Crystals that contain cadmium and their calculated mean nearest-neighbour distance, elastic constant C33, transverse speed of sound and elastic constant C12

Listed in this table are 10 crystals that contain cadmium, together with their mean nearest-neighbour distance, elastic constant C33, transverse speed of sound and elastic constant C12. All values were calculated with PET-OMAD-S using UPET.

```
crystal            mean nearest-neighbour distance (Å)  C33 (GPa)  transverse speed of sound (km/s)  C12 (GPa)
MgZn2CdS4 (I-42m)                                 2.37         89                              2.48       56.3
MgCdSeS (P3m1)                                    2.52         81                              1.87       47.0
Mg2Cd6Se5S3 (R3m)                                 2.74        112                              2.38       46.6
Be3Cd3Se5S (P3m1)                                 2.32        145                              2.17       42.0
Cd3HgTeSe3 (P3m1)                                 2.66         78                              1.47       41.2
Mg2CdS3 (I-4m2)                                   2.46         68                              2.37       36.3
Mg2Cd2HgTe5 (R3m)                                 2.80         58                              1.40       30.9
ZnCd3Te4 (P-4m2)                                  2.75         54                              1.64       22.9
AlGaCdTe4 (I-4)                                   2.66         47                              1.77       17.4
RbCdSb (P4/nmm)                                   3.18         29                              1.46        9.8
```

In general, a higher elastic constant C33 is accompanied by a higher elastic constant C12, though the relation is not strict. An exception is found in Be3Cd3Se5S and MgZn2CdS4. The elastic constant C33 of Be3Cd3Se5S is higher (145 GPa against 89 GPa), but its elastic constant C12, at 42.0 GPa, is lower than that of MgZn2CdS4, at 56.3 GPa.